Computed effective electron mass, shear modulus and minimum optical phonon frequency for crystals that contain oxygen

Below are 9 crystals that contain oxygen. For each one the table gives the effective electron mass, shear modulus and minimum optical phonon frequency, as calculated with PBEsol in the unnamed plane-wave code.

| crystal | structure | electron mass (mₑ) | shear modulus (GPa) | min. optical phonon at Γ (cm⁻¹) |
|---|---|---|---|---|
| Cu2O | Pn-3m | 0.96 | 6 | 68 |
| SiGe6O8 | F-43m | 0.56 | 23 | -126 |
| AlCuC2O6 | R-3 | 1.22 | 25 | 96 |
| Zn4SiGeO8 | I-4 | 0.29 | 41 | 93 |
| LaSc2BiO6 | R3 | 0.68 | 65 | 95 |
| GaCuW2O8 | P2 | 1.58 | 65 | 95 |
| Lu2O3 | R-3c | 0.38 | 73 | 110 |
| Ba3ZrHf2O9 | P-3m1 | 0.48 | 103 | 85 |
| Ba2SrTi3O9 | P-3m1 | 0.56 | 116 | -151 |

At the top end of the minimum optical phonon frequency range sits Lu2O3 with 110 cm⁻¹, and at the bottom end sits Ba2SrTi3O9 with -151 cm⁻¹. There is no obvious link between minimum optical phonon frequency and effective electron mass among these crystals. The minimum optical phonon frequency of AlCuC2O6 is 96 cm⁻¹, almost the same as the 95 cm⁻¹ of LaSc2BiO6. Their effective electron mass values are clearly apart, though, at 1.22 mₑ and 0.68 mₑ. A quick reading guide for the phonon table: frequencies listed as negative are imaginary, and any imaginary frequency shows that the structure is unstable in this form.